The table below lists the shear modulus, mean nearest-neighbour distance, elastic constant C33 and bulk modulus of 16 crystals that contain strontium, all calculated with PET-OMAD-S in UPET 0.3.1.

```
crystal     structure  shear modulus (GPa)  mean nearest-neighbour distance (Å)  C33 (GPa)  bulk modulus (GPa)
BaSrAsI           R3m                   14                               3.2189      35.38                25.0
BaSrPI            R3m                   16                               3.1660      39.64                27.0
SrLi4Se2I2     P4/mmm                   12                               2.6786      40.29                24.4
SrLi2GeS4       I-42m                   22                               2.3805      51.70                42.5
Sr6GaAs5     P6_3/mcm                   19                               2.8283      57.94                30.1
SrGaGeH          P3m1                   33                               2.1128      58.18                49.0
SrAs            P-62m                   23                               2.8447      61.94                40.8
SrCo2Si2       I4/mmm                   70                               2.4259      90.10                88.0
SrCuP        P6_3/mmc                   48                               2.6141      96.38                67.5
SrAuO2         P4/mmm                   45                               2.2451     112.53               102.3
SrMgSe2        P4/mmm                   31                               2.9491     116.82                53.1
SrCuPdGe2       I-4m2                   36                               2.6445     127.17                80.1
SrZnPdSi2       I-4m2                   51                               2.6056     154.79                88.6
SrPt2Si        P6_222                   44                               2.5484     177.59               125.6
SrO         NiAs type                   49                               2.5506     233.16                86.9
Sr2ScNbO6      P4/mmm                   85                               2.1280     293.42               152.9
```

Among these crystals, Sr2ScNbO6 has the highest elastic constant C33, at 293.42 GPa, while BaSrAsI has the lowest, at 35.38 GPa. Crystals with a higher bulk modulus tend to have a higher elastic constant C33 as well. Among the departures from this tendency is SrCo2Si2. Its bulk modulus of 88.0 GPa exceeds the 53.1 GPa of SrMgSe2, whereas its elastic constant C33 (90.10 GPa) is lower than the 116.82 GPa found for SrMgSe2. The mean elastic constant C33 is 213.04 GPa among the 3 crystals that contain oxygen and 85.22 GPa among the remaining ones. The crystals SrCo2Si2 and SrO have nearly the same bulk modulus, 88.0 GPa and 86.9 GPa, yet their elastic constants C33 differ clearly, at 90.10 GPa and 233.16 GPa.